## Band gap, mean nearest-neighbour distance and work function of films with (010) faces that contain nitrogen

We ran PBEsol calculations in the unnamed plane-wave code for 9 films with (010) faces that contain nitrogen. The table shows the resulting band gap, mean nearest-neighbour distance and work function.

```
crystal,crystal structure,film,band gap (eV),mean nearest-neighbour distance (Å),work function (eV)
YCN(010),C2/m,3.7 Å,0.0,1.60,4.28
ScInN2(010),C2/m,8.1 Å,0.0,2.17,4.26
TiMo3N2(010),Imm2,8.4 Å,0.0,2.04,3.94
HfTiN(010),Cmmm,3.7 Å,0.0,2.08,3.78
Y2ScGaN4(010),Cm,4.9 Å,0.0,2.09,3.78
Ti2CN(010),C2/m,6.0 Å,0.0,2.00,3.75
Nb4CN(010),P2_1/m,7.8 Å,0.0,2.09,3.51
Zr2HfN3(010),Immm,4.5 Å,0.0,2.22,2.67
BaN2(010),C2/c,4.4 Å,0.0,1.70,1.76
```

We find no clear link between mean nearest-neighbour distance and work function in this data. The mean nearest-neighbour distance is largest for Zr2HfN3(010) (2.22 Å) and smallest for YCN(010) (1.60 Å).